Data for crystals that contain platinum: maximum atomic spin moment and formation energy

For 7 crystals that contain platinum, the maximum atomic spin moment and formation energy were calculated with PBE+U, using VASP. The values are given in the table below.

\begin{tabular}{lrr}
\hline
crystal & max. spin moment of an atom (μB) & formation energy (eV/atom) \\
\hline
EuPt4Ge12 (Im-3) & 6.7 & -0.359 \\
GdAl3Pt2 (P6/mmm) & 6.9 & -1.007 \\
NaFePtO3 (Fddd) & 4.2 & -1.096 \\
Ni3PtBi2O8 (P-1) & 1.8 & -1.218 \\
Fe4PtO5 (P2/m) & 3.7 & -1.260 \\
LiNiPtF6 (P4\_2nm) & 1.8 & -2.133 \\
RbCrPtF7 (Cmcm) & 3.0 & -2.338 \\
\hline
\end{tabular}

As a rule, the crystals with the larger maximum atomic spin moment are also those with the higher formation energy. This does not hold for RbCrPtF7 and Ni3PtBi2O8. The maximum atomic spin moment of RbCrPtF7 is larger (3.0 μB against 1.8 μB), but its formation energy is lower (-2.338 eV/atom against -1.218 eV/atom).